# Fermi velocity and density of states near the Fermi level for a set of crystals of four elements

For 8 crystals of four elements, Fermi velocity and density of states near the Fermi level were computed at the PBE level using SIESTA and are summarized in the table. Input structures were relaxed with PBEsol in a separate step.

```
crystal	structure	mean Fermi velocity (×10⁵ m/s)	DOS within 0.2 eV of the Fermi level (states/eV per atom)
CrInFeCu	P4mm	2.0	0.860
TiVMnNi	P4mm	2.2	1.245
TiVMnCo	P4mm	2.4	0.822
CoNiSbI	P3m1	2.9	0.775
HfMoCN	P3m1	3.6	0.359
TiCuAgRu	P4mm	3.9	0.324
TiWPC	R3m	3.9	0.523
TaMoCN	P-6m2	5.0	0.477
```

In most cases the Fermi velocity is lower where the density of states near the Fermi level is higher. For TiWPC and HfMoCN the trend does not hold: TiWPC has the higher density of states near the Fermi level (0.523 states/eV per atom, 0.359 states/eV per atom for HfMoCN), and its Fermi velocity of 3.9 ×10⁵ m/s is higher than the 3.6 ×10⁵ m/s of HfMoCN. For the subset of 3 crystals that contain carbon, the mean density of states near the Fermi level is 0.453 states/eV per atom. For the remaining crystals it is 0.805 states/eV per atom.